Here we give the mean nearest-neighbour distance and density of 12 crystals that contain nickel. The values come from PET-OMat-S calculations in UPET. Unlike the other columns, the mean atomic mass follows directly from the formula.

```
crystal	mean nearest-neighbour distance (Å)	density (g/cm³)	mean atomic mass (u)
Sc6NiTe2 (P-62m)	2.86	4.939	64.8
InNiSn (Amm2)	2.75	8.106	97.4
AlNiAg2 (F-43m)	2.70	8.289	75.4
NiW4 (Fmmm)	2.62	17.426	158.8
Co2Ni (Cm)	2.46	9.064	58.9
Fe2Ni (P-3m1)	2.44	8.277	56.8
MnNiGe (Pnma)	2.40	7.901	62.1
CoNi4PdSi12 (Cmmm)	2.34	4.986	41.0
In2Ni3S2 (R-3m)	2.33	6.791	67.1
CrNiP (P-62m)	2.30	6.711	47.2
NiP2 (C2/c)	2.20	4.476	40.2
Co4Ni3PtB4 (Amm2)	2.10	9.806	54.2
```

As a rule, the mean nearest-neighbour distance is larger where the mean atomic mass is higher. The rule does not always hold. Among the departures from this tendency is NiW4. Its mean atomic mass of 158.8 u exceeds the 64.8 u of Sc6NiTe2, whereas its mean nearest-neighbour distance (2.62 Å) is smaller than the 2.86 Å found for Sc6NiTe2. Of all crystals here, Sc6NiTe2 has the largest mean nearest-neighbour distance. Its value is 2.86 Å. The smallest mean nearest-neighbour distance belongs to Co4Ni3PtB4, with 2.10 Å.